# Calculated values of net spin moment per atom and Fermi velocity for crystals of three elements

Calculations with revPBE in VASP were carried out for 7 crystals of three elements. The resulting net spin moment per atom and Fermi velocity are summarized in the table. The geometries used here had been obtained beforehand by relaxation with PBEsol. Unlike the other quantities, the mean atomic mass was not calculated but derived from the formula.

```
crystal  structure  net moment per atom (μB)  mean atomic mass (u)  mean Fermi velocity (×10⁵ m/s)
Fe2PdPt       Pmmm                     1.629                103.30                            4.52
FeCo2Pt       P2/m                     1.611                 92.20                            3.00
LaMnAu2     P4/mmm                     1.036                146.95                            4.45
CoCuPt2       Pmmm                     0.648                128.16                            3.52
AlCoRh        P3m1                     0.356                 62.94                            2.97
HfVN2         Imm2                     0.224                 64.36                            1.96
ZrVN2         Imm2                     0.212                 42.55                            1.96
```

A broad positive relation between Fermi velocity and net spin moment per atom is seen: the crystals with a higher Fermi velocity mostly show a larger net spin moment per atom. The tendency does not hold for LaMnAu2 and FeCo2Pt. With a Fermi velocity of 4.45 ×10⁵ m/s, LaMnAu2 exceeds FeCo2Pt (3.00 ×10⁵ m/s), but its net spin moment per atom, 1.036 μB, is smaller than that of FeCo2Pt, 1.611 μB. Despite almost equal Fermi velocities, 4.52 ×10⁵ m/s for Fe2PdPt and 4.45 ×10⁵ m/s for LaMnAu2, the two differ markedly in net spin moment per atom: 1.629 μB against 1.036 μB.